This table gives the formation energy and maximum atomic spin moment of 9 crystals that contain chlorine as calculated with PBE+D3(BJ) in GPAW 26.7.0. The column of mean atomic mass comes from the formula, not from the calculations.

| crystal | formation energy (eV/atom) | mean atomic mass (u) | max. spin moment of an atom (μB) |
|---|---|---|---|
| MnPbI2Cl2 (P2/m) | −1.00 | 98 | 4.32 |
| BeCuCl4 (P-4m2) | −0.97 | 36 | 0.22 |
| ZnCuCl4 (P-4m2) | −0.85 | 45 | 0.47 |
| ScCuPCl (R3m) | −0.73 | 44 | 0.20 |
| CuHgCl4 (P-4m2) | −0.58 | 68 | 0.51 |
| NiICl (R3m) | −0.52 | 74 | 1.35 |
| VSbAs2Cl2 (P-6m2) | −0.25 | 66 | 0.70 |
| VSbAs2Cl2 (P3m1) | −0.22 | 66 | 0.58 |
| VBiAs2Cl2 (P-6m2) | −0.17 | 80 | 0.75 |

The mean atomic mass and the maximum atomic spin moment move mostly in the same direction: a higher mean atomic mass usually goes with a larger maximum atomic spin moment. CuHgCl4 and VSbAs2Cl2 (P-6m2) go against this tendency: CuHgCl4 has the higher mean atomic mass (68 u against 66 u), yet its maximum atomic spin moment is smaller, 0.51 μB against 0.70 μB.